# Table of minimum direct gaps for crystals that contain titanium

With LDA in GPAW, the minimum direct gaps were calculated for 8 crystals that contain titanium, and the table collects the results. The geometries come from an earlier relaxation with HSE06. The mean atomic mass is not a result of the calculations but follows from the formula.

| crystal | structure | mean atomic mass (u) | minimum direct gap (eV) |
|---|---|---|---|
| Li8TiSnO8 | Amm2 | 19.45 | 3.5 |
| TiSiO4 | I-4 | 23.32 | 4.4 |
| Mg2TiGeO6 | C2/m | 26.51 | 2.5 |
| TiO2 | I4_1/amd | 26.62 | 2.4 |
| SrTiO3 | I4/mcm | 36.70 | 1.8 |
| BaTiO3 | Amm2 | 46.64 | 2.8 |
| Ba3ZrTi2O9 | P-3m1 | 49.53 | 2.2 |
| Ba3HfTi2O9 | P-3m1 | 55.35 | 2.3 |

Crystals with a higher mean atomic mass tend to have a smaller minimum direct gap. An exception is BaTiO3: its mean atomic mass is higher than that of TiO2 (46.64 u against 26.62 u), yet its minimum direct gap is larger (2.8 eV against 2.4 eV). Ba3HfTi2O9 likewise departs from the trend. With a higher mean atomic mass than SrTiO3 (55.35 u against 36.70 u), it has a minimum direct gap that is larger, 2.3 eV against 1.8 eV. The minimum direct gap ranges from 1.8 eV for SrTiO3 to 4.4 eV for TiSiO4. Calculations of this kind do not show whether all of these crystals can be made, and some exist only on paper.